## Ionisation energy and band gap across sheets that contain gallium

For 6 sheets that contain gallium I calculated the ionisation energy and band gap with PBE+D3, using GPAW, and collected the results below.

```
crystal                     form  ionisation energy (eV)  band gap (eV)
GaS                     2 layers                    5.99          2.036
GaSe                single layer                    5.83          1.903
Ga2SeS                  2 layers                    5.59          1.675
GaN                 single layer                    5.32          1.890
AlGaTe2                 2 layers                    5.21          1.358
GaTe     turned 180°, Te over Te                    5.05          1.169
```

Band gap and ionisation energy tend to move together here. The crystals with a larger band gap mostly show a higher ionisation energy. This does not hold for GaN and Ga2SeS, though: the band gap of GaN is larger (1.890 eV compared with 1.675 eV), yet its ionisation energy is lower than that of Ga2SeS (5.32 eV compared with 5.59 eV).